Crystals that contain cobalt: formation energy, shear modulus and Poisson's ratio

In the following table I have gathered the formation energy, shear modulus and Poisson's ratio of 15 crystals that contain cobalt, which were obtained from MACE-MPA-0 calculations carried out in MACE. Unlike the other columns, the mean atomic mass was not calculated but taken from the formula of each crystal.

| crystal | structure | formation energy (eV/atom) | mean atomic mass (u) | shear modulus (GPa) | Poisson's ratio |
|---|---|---|---|---|---|
| Co3NiSiGe | Pm | -0.33 | 56.0 | 83 | 0.3233 |
| CdFeCo2 | P4/mmm | 0.13 | 71.5 | 68 | 0.2952 |
| Fe3CoNi8 | Pmmm | -0.08 | 58.0 | 102 | 0.2883 |
| MnCo3Ge3Pb | R3 | 0.05 | 82.1 | 37 | 0.3377 |
| Co7PtSiGe7 | Cm | -0.30 | 71.5 | 70 | 0.3018 |
| FeCo3Pt4 | P-4m2 | -0.10 | 126.6 | 94 | 0.3250 |
| BaFeCoAs2 | I-4m2 | -0.58 | 80.4 | 34 | 0.3283 |
| Co3PdSi2Ge2 | Pm | -0.38 | 60.6 | 72 | 0.3084 |
| Fe3Co2Ni7 | Pmm2 | -0.07 | 58.0 | 97 | 0.2914 |
| Co4Ni3Cu | P-4m2 | 0.04 | 59.4 | 104 | 0.2805 |
| Ga6CoIr | Pmn2_1 | -0.33 | 83.7 | 51 | 0.2940 |
| CoCu2Pt | Pmmm | 0.04 | 95.3 | 60 | 0.3398 |
| Co3Pt2Si10 | C2/m | -0.46 | 56.5 | 47 | 0.3743 |
| CoCuPtMo9 | P4mm | 0.09 | 98.4 | 46 | 0.4084 |
| MnGaCo2 | Heusler | -0.26 | 60.6 | 93 | 0.2685 |

The Poisson's ratio and the shear modulus appear to be inversely linked, since a higher Poisson's ratio generally comes with a lower shear modulus in this set. One exception can be seen when comparing FeCo3Pt4 with Ga6CoIr. Although FeCo3Pt4 has the higher Poisson's ratio (0.3250 against 0.2940), its shear modulus of 94 GPa is higher than that of Ga6CoIr, which is 51 GPa. Among the 4 crystals that contain nickel, the shear modulus averages 96 GPa, whereas the other crystals average 61 GPa. CdFeCo2 and Fe3Co2Ni7 have nearly the same Poisson's ratio (0.2952 and 0.2914), but their shear modulus differs clearly, being 68 GPa for CdFeCo2 and 97 GPa for Fe3Co2Ni7.

Whether all of these crystals can be made is not something these calculations can show, and some of them are purely hypothetical.